Below are the net spin moments per atom of 20 crystals that contain manganese. They come from PBEsol calculations in VASP 6.6.1. We used structures relaxed with PBE. Unlike the other columns, the mean atomic mass needs no calculation. The formula gives it.

```
crystal,net moment per atom (μB),mean atomic mass (u)
NaMn7O7F (P3m1),2.186,33.7
Mn3Fe7Co4 (P4/mmm),2.039,56.5
MnFeCo2Ni2Pt2 (P4mm),1.382,92.0
Mn2FeNi9 (P4/mmm),1.245,57.8
MnCo2Ni2Pt2Ru (P4/mmm),1.099,97.7
Mn3Ga2InNi6 (P-3m1),1.012,64.3
MnAlPtSn (F-43m),0.954,98.9
VMnO3 (R-3),0.800,30.8
YMnO3 (P6_3/mmc),0.800,38.4
Zr5Mn5Si6 (P31m),0.533,56.2
MgMnSn2H6 (Amm2),0.249,32.3
MnNi6O8 (R-3m),0.200,35.7
Ti8Mn4BeOs3 (Pm-3m),0.067,73.9
TiMn2 (P6_3/mmc),0.027,52.6
Mn2In8NiCu (P422),0.012,95.9
MnZnSeS (Cm),0.000,57.8
Mn2PCl (Cm),0.000,44.1
MnFeCo (I4mm),0.000,56.6
Ca2Mn2N (P4/mmm),0.000,40.8
MnRh2O4 (spinel),0.000,46.4
```

With similar mean atomic masses of 97.7 u and 95.9 u, MnCo2Ni2Pt2Ru and Mn2In8NiCu still differ in net spin moment per atom, at 1.099 μB and 0.012 μB. No clear trend connects the mean atomic mass with the net spin moment per atom in this set. The mean net spin moment per atom is 1.167 μB among the 4 crystals that contain iron and 0.496 μB among the remaining ones. These calculations do not show whether all of these crystals can be made. Some exist only on paper.